**Crystals that contain hydrogen: minimum direct gaps**

This table collects calculated minimum direct gaps for 11 crystals that contain hydrogen, obtained with PBE0@PBE in GPAW. All structures used here had first been relaxed with r2SCAN. The column for mean atomic mass follows from the formula of each crystal and does not depend on the calculations.

| crystal | structure | mean atomic mass (u) | minimum direct gap (eV) |
|---|---|---|---|
| NaHSO4 | P2_1/c | 17.15 | 8.57 |
| NaHSeO4 | P2_1/c | 23.85 | 6.60 |
| MgH2 | rutile | 8.77 | 6.52 |
| H4BrN | P-43m | 16.32 | 6.23 |
| Na2PtH6 | Fm-3m | 27.46 | 6.11 |
| NaTeHO4 | P2_1/c | 30.80 | 5.06 |
| KPTeH2O3 | Cm | 30.96 | 4.91 |
| Ca2PH3O6 | P-62m | 17.51 | 4.19 |
| BaH2 | fluorite | 46.45 | 3.80 |
| BaH2 | rutile | 46.45 | 3.60 |
| CaGaGeH | P3m1 | 45.86 | 2.24 |

As a tendency, the mean atomic mass decreases as the minimum direct gap increases, so crystals with a larger minimum direct gap mostly show a lower mean atomic mass. NaHSO4 goes against this tendency: its minimum direct gap is larger than that of MgH2 (8.57 eV against 6.52 eV), yet its mean atomic mass is higher (17.15 u against 8.77 u). NaHSO4 has the largest minimum direct gap in the table, 8.57 eV, and CaGaGeH has the smallest, 2.24 eV.